Computed lattice parameter c, density and volume per atom of crystals of the CdI2 type

Calculated here with PET-OMat-S+D3(BJ) in UPET 0.3.1: lattice parameter c, density and volume per atom of 17 crystals of the CdI2 type, one row per crystal.

| crystal | c (Å) | density (g/cm³) | volume per atom (Å³) |
|---|---|---|---|
| MgBr2 | 6.24 | 3.88 | 26.28 |
| BaCl2 | 5.63 | 3.13 | 36.87 |
| HfO2 | 4.56 | 8.49 | 13.73 |
| SnS2 | 5.81 | 4.48 | 22.61 |
| ZrSe2 | 6.03 | 5.66 | 24.38 |
| SiSe2 | 6.12 | 4.80 | 21.45 |
| HfSe2 | 6.06 | 7.67 | 24.27 |
| PtO2 | 4.20 | 10.50 | 11.97 |
| PtS2 | 4.69 | 8.32 | 17.25 |
| MgCl2 | 5.81 | 2.40 | 21.97 |
| HfS2 | 5.73 | 6.25 | 21.50 |
| SnSe2 | 6.02 | 5.95 | 25.72 |
| VI2 | 6.46 | 5.51 | 30.59 |
| SnO2 | 4.59 | 6.07 | 13.74 |
| BeCl2 | 5.75 | 2.55 | 17.33 |
| MgI2 | 6.82 | 4.60 | 33.46 |
| PbI2 | 6.97 | 6.11 | 41.79 |

- PbI2 has the largest volume per atom of the set, 41.79 Å³, while the smallest volume per atom is that of PtO2, 11.97 Å³.
- Crystals with a larger lattice parameter c tend to have a larger volume per atom as well, though not in every case.
- Not every pair follows the tendency. The lattice parameter c of SiSe2 is larger than that of BaCl2 (6.12 Å versus 5.63 Å), while its volume per atom of 21.45 Å³ is smaller than the 36.87 Å³ of BaCl2.